The table lists shear modulus, band gap and elastic constant C13 for 8 crystals that contain potassium, calculated with PBEsol in SIESTA.

\begin{tabular}{lrrrr}
\hline
crystal & structure & shear modulus (GPa) & band gap (eV) & C13 (GPa) \\
\hline
KAu3Se2 & P-3m1 & 11.4 & 0.9 & 19 \\
K2CdH4 & I4/mmm & 16.9 & 1.1 & 15 \\
K2ZnH4 & I4/mmm & 18.6 & 1.3 & 13 \\
KICl2 & R-3m & 5.3 & 1.9 & 9 \\
K2CaH4 & I4/mmm & 14.9 & 3.2 & 10 \\
K2MgH4 & I4/mmm & 19.4 & 3.3 & 11 \\
KNaI2 & R-3m & 7.6 & 3.8 & 13 \\
K2Na3Cl5 & I4/mmm & 11.9 & 4.9 & 8 \\
\hline
\end{tabular}

Of the crystals listed, KAu3Se2 has the highest elastic constant C13 and K2Na3Cl5 the lowest. Elastic constant C13 and band gap tend to move in opposite directions: where elastic constant C13 is higher, band gap is mostly smaller. One exception: KNaI2, with elastic constant C13 13 GPa, has a band gap of 3.8 eV, while KICl2, with elastic constant C13 9 GPa, has 1.9 eV. So KNaI2 has the higher elastic constant C13 but its band gap is larger.

PBEsol usually gives band gaps below measured values.